Formation energy, density and volume per atom of crystals of four elements

We calculated the formation energy, density and volume per atom of 9 crystals of four elements with PBEsol. The calculations were run in SIESTA. The results are in the table. The mean atomic mass is fixed by the formula. The calculations do not change it.

\begin{tabular}{lrrrrr}
\hline
crystal & structure & formation energy (eV/atom) & density (g/cm³) & volume per atom (Å³) & mean atomic mass (u) \\
\hline
KLaSn2O6 & I-42m & -2.25 & 6.295 & 13.5 & 51.14 \\
Zn4CdSeS4 & R3m & -0.72 & 4.538 & 21.3 & 58.11 \\
Sc2Co2SiSn & Fmm2 & -0.34 & 6.252 & 15.7 & 59.10 \\
Zn4Cd4Te5S3 & P3m1 & -0.38 & 5.380 & 27.9 & 90.33 \\
MgIn4HgS8 & F-43m & -0.76 & 4.840 & 23.1 & 67.19 \\
Mg3CdTeS3 & P3m1 & -1.06 & 3.275 & 25.9 & 51.14 \\
MnZnCd2S4 & Cm & -0.65 & 4.371 & 22.5 & 59.17 \\
Li4InCuSn2 & R-3m & -0.26 & 5.425 & 17.0 & 55.44 \\
TiCoSi3Ge & C2 & -0.28 & 5.509 & 13.2 & 43.95 \\
\hline
\end{tabular}

The largest volume per atom belongs to Zn4Cd4Te5S3, with 27.9 Å³. The smallest volume per atom belongs to TiCoSi3Ge, with 13.2 Å³. In most cases, a larger volume per atom goes with a lower density. There may be exceptions. The trend does not hold for Zn4Cd4Te5S3 and MnZnCd2S4. Zn4Cd4Te5S3 has a volume per atom of 27.9 Å³ and MnZnCd2S4 one of 22.5 Å³. Still, the density of Zn4Cd4Te5S3 is higher: 5.380 g/cm³ against 4.371 g/cm³. Zn4Cd4Te5S3 is denser than MnZnCd2S4 even with its larger volume per atom. This comes from the heavier atoms of Zn4Cd4Te5S3. Their mean mass is 90.33 u, while for MnZnCd2S4 it is 59.17 u.